Calculated longitudinal speed of sound, shear modulus and Fermi velocity of crystals of space group P6/mmm

Below, the longitudinal speed of sound, shear modulus and Fermi velocity are listed for 15 crystals of space group P6/mmm. These values were obtained from calculations with PBEsol in VASP. The mean atomic mass is listed for reference. It follows from the formula and is not a result of the calculations.

```
crystal,longitudinal speed of sound (km/s),shear modulus (GPa),mean atomic mass (u),mean Fermi velocity (×10⁵ m/s)
CaHg2,2.7,20.60,147.1,6.0
YHg2,3.2,35.39,163.4,6.3
SrIn2,3.3,23.67,105.8,7.9
Sn,3.4,23.32,118.7,14.2
Li2Ag,3.6,14.99,40.6,7.8
Li2Pt,3.7,32.81,69.7,8.0
Zr,4.9,45.61,91.2,3.3
TaAl2,5.2,53.16,78.3,4.1
TiCu2,5.6,64.14,58.3,4.0
Cu2Mo,5.8,90.15,74.3,2.9
LuB2,6.6,183.70,65.5,6.9
TaB2,7.0,212.71,67.5,8.8
FeB2,9.1,144.09,25.8,3.4
VB2,11.1,256.94,24.2,5.0
ScB2,11.2,202.35,22.2,6.1
```

The longitudinal speed of sound and the shear modulus broadly rise together: the crystals with a higher longitudinal speed of sound mostly have a higher shear modulus. An exception is seen with Li2Ag and YHg2: Li2Ag has the higher longitudinal speed of sound (3.6 km/s against 3.2 km/s), yet its shear modulus (14.99 GPa) is lower than that of YHg2 (35.39 GPa). The 5 crystals that contain boron have a mean shear modulus of 199.96 GPa, and the others one of 40.38 GPa.